Computed gap between filled and empty levels, defect formation energy and outward shift of the neighbours of point defects in crystals that contain selenium

For each of 7 point defects in crystals that contain selenium, the table gives the gap between filled and empty levels, defect formation energy and outward shift of the neighbours as calculated with PBE in CP2K.

| crystal | crystal structure | defect | gap between filled and empty levels (eV) | defect formation energy (eV) | mean outward shift of neighbours (Å) |
|---|---|---|---|---|---|
| SnPbSeS | Pmm2 | S vacancy, cell of 31 atoms | 0.0 | 1.75 | -0.110 |
| CdHg2Te2Se | P3m1 | Se-on-Te antisite (next to 1 Cd and 3 Hg), cell of 24 atoms | 0.0 | 0.05 | -0.114 |
| AlAgSe2 | I-42d | Ag vacancy, cell of 31 atoms | 0.0 | 0.87 | -0.173 |
| LiBiSe2 | R-3m | Se-on-Bi antisite, cell of 28 atoms | 0.0 | 2.56 | -0.172 |
| GaInTeSe | – | Se-on-Te antisite, sheet, cell of 36 atoms | 0.6 | -0.60 | -0.032 |
| PtSnSeS3 | Ima2 | S-on-Pt antisite, cell of 24 atoms | 0.6 | 2.85 | 0.080 |
| ZnCd2Se2S | Imm2 | Se-on-S antisite, cell of 30 atoms | 0.7 | 0.09 | 0.092 |

At the top of the outward shift of the neighbours range is the Se-on-S antisite in ZnCd2Se2S with 0.092 Å, and at the bottom is the Ag vacancy in AlAgSe2 with -0.173 Å. The gap between filled and empty levels and the outward shift of the neighbours tend to move together in this set: crystals with a larger gap between filled and empty levels usually have a larger outward shift of the neighbours. The mean outward shift of the neighbours is 0.021 Å for the 3 crystals that contain sulfur and -0.123 Å for all other crystals in the table. I treat the defects as neutral and give their energies for atoms exchanged with the pure elements.